Effective electron mass, formation energy, mean nearest-neighbour distance and band gap of crystals that contain caesium

The table lists the effective electron mass, formation energy, mean nearest-neighbour distance and band gap of 18 crystals that contain caesium, calculated with PBEsol in GPAW 26.7.0. Calculations like these leave open whether all the crystals can be made. Some of them exist only on paper.

```
crystal         structure  electron mass (mₑ)  formation energy (eV/atom)  mean nearest-neighbour distance (Å)  band gap (eV)
CsNaPb2Br6         P4/mmm                 0.2                       -1.25                                3.155          1.407
Cs2SnPbBrCl5         I4mm                 0.2                       -1.51                                2.957          1.187
Cs4PCl              P-6m2                 0.2                       -0.75                                3.476          0.298
CsSr2AsI2           P-6m2                 0.3                       -1.48                                3.348          0.591
Cs2SrSnCl6         P4/mmm                 0.3                       -1.92                                2.996          1.447
Cs2AgSbBr6          Fm-3m                 0.3                       -1.23                                2.993          0.625
CsBe4P3            P4/mmm                 0.4                       -0.39                                2.354          0.691
Cs3ZnBr5           I4/mcm                 0.4                       -1.68                                2.931          3.714
Cs2MgCdBr6          P-3m1                 0.4                       -1.62                                2.909          3.242
Cs2NaF3             P-3m1                 0.4                       -2.58                                2.723          5.470
CsRbLiInCl6         F-43m                 0.5                       -1.72                                2.734          2.899
CsKAl2F8            P-4m2                 0.6                       -3.21                                1.897          6.518
CsRbGe2Br6             Pm                 0.6                       -1.22                                2.712          2.958
Cs3AgO           P6_3/mmc                 0.6                       -0.60                                3.025          1.492
Cs2SiCl5F            I4mm                 0.7                       -1.91                                2.405          3.693
CsRb3Ag2Bi2F12      P-4m2                 0.7                       -2.23                                2.457          2.343
Cs3RbAg2Bi2F12      P-4m2                 0.7                       -2.25                                2.466          2.457
CsCu2F3              Cmcm                 1.4                       -1.47                                2.157          1.004
```

A larger band gap tends to go with a lower formation energy. Cs3AgO goes against this: its band gap is larger than that of CsSr2AsI2 (1.492 eV against 0.591 eV), yet its formation energy is higher (-0.60 eV/atom against -1.48 eV/atom). Averaged over the 6 crystals that contain fluorine, the formation energy is -2.27 eV/atom. For the others it is -1.28 eV/atom.